# Computed minimum direct gap, elastic constant C12 and shear modulus for a set of crystals that contain zirconium

This table contains calculated minimum direct gap, elastic constant C12 and shear modulus for 10 crystals that contain zirconium. Method: PBE. Code: CP2K.

\begin{tabular}{lrrrr}
\hline
crystal & structure & minimum direct gap (eV) & C12 (GPa) & shear modulus (GPa) \\
\hline
ZrHfO4 & P-4m2 & 4.389 & 223 & 38.7 \\
ZrO2 & fluorite & 3.788 & 93 & 116.3 \\
CaZrO3 & cubic perovskite & 3.622 & 70 & 84.9 \\
Mg2ZrGeO6 & R3 & 3.614 & 122 & 74.4 \\
Lu2Zr2O7 & Fd-3m & 2.462 & 97 & 88.6 \\
ZrCdN2 & R-3m & 2.121 & 106 & 55.3 \\
BaZrSeO2 & P4/mmm & 1.973 & 107 & 59.4 \\
ZrSnO3 & cubic perovskite & 1.744 & 87 & 75.1 \\
ZrSeO & P4/nmm & 0.601 & 124 & 76.8 \\
ZrC & zinc blende & 0.561 & 133 & 36.7 \\
\hline
\end{tabular}

The table shows a broad inverse relation between elastic constant C12 and shear modulus: a higher elastic constant C12 usually accompanies a lower shear modulus. Counter to this, ZrSeO combines a higher elastic constant C12 than ZrCdN2 (124 GPa against 106 GPa) with a higher shear modulus (76.8 GPa against 55.3 GPa). The tendency also fails for ZrO2 relative to CaZrO3. With a higher elastic constant C12 (93 GPa against 70 GPa), ZrO2 has a shear modulus of 116.3 GPa, which is higher than the 84.9 GPa of CaZrO3. No crystal in the table exceeds ZrO2 in shear modulus (116.3 GPa), and none falls below ZrC (36.7 GPa).